For 12 crystals that contain titanium, the table gives density of states near the Fermi level, maximum zone-centre phonon frequency without LO shift and minimum optical phonon frequency. The values come from PBEsol calculations run in VASP.

| crystal | structure | DOS within 0.2 eV of the Fermi level (states/eV per atom) | max. phonon at Γ, no LO shift (cm⁻¹) | min. optical phonon at Γ (cm⁻¹) |
|---|---|---|---|---|
| ScTiSi | P4/nmm | 0.868 | 327 | 163 |
| TiC | P6_3mc | 0.124 | 707 | 123 |
| TiNbAl6 | P4/mmm | 0.293 | 358 | 159 |
| Ti2VGe6 | C222 | 0.397 | 292 | 98 |
| Ti2TaMo3 | Cmmm | 1.083 | 245 | 52 |
| Ti7Ir | Pm-3 | 1.770 | 303 | 87 |
| TiBi | NiAs type | 0.945 | 227 | 102 |
| TiCuW | P4/nmm | 0.510 | 286 | 110 |
| TiTa2N3 | I4/mmm | 0.426 | 647 | 90 |
| TiAl2Ir | I-4m2 | 0.462 | 375 | 136 |
| TiAlCo | I4mm | 0.940 | 356 | 192 |
| TiTaW2 | P4/mmm | 1.193 | 268 | 116 |

Ti7Ir and TiC mark the two ends of the range in density of states near the Fermi level, with 1.770 states/eV per atom and 0.124 states/eV per atom. As a rule, the entries with a higher density of states near the Fermi level are those with a lower maximum zone-centre phonon frequency without LO shift. The trend does not hold for Ti7Ir and TiBi. Although the density of states near the Fermi level of Ti7Ir is higher (1.770 states/eV per atom versus 0.945 states/eV per atom), its maximum zone-centre phonon frequency without LO shift is higher (303 cm⁻¹ versus 227 cm⁻¹). Another case runs against the tendency. The density of states near the Fermi level of TiAlCo (0.940 states/eV per atom) is higher than that of Ti2VGe6 (0.397 states/eV per atom), whereas the maximum zone-centre phonon frequency without LO shift of TiAlCo (356 cm⁻¹) is higher than the maximum zone-centre phonon frequency without LO shift of Ti2VGe6 (292 cm⁻¹).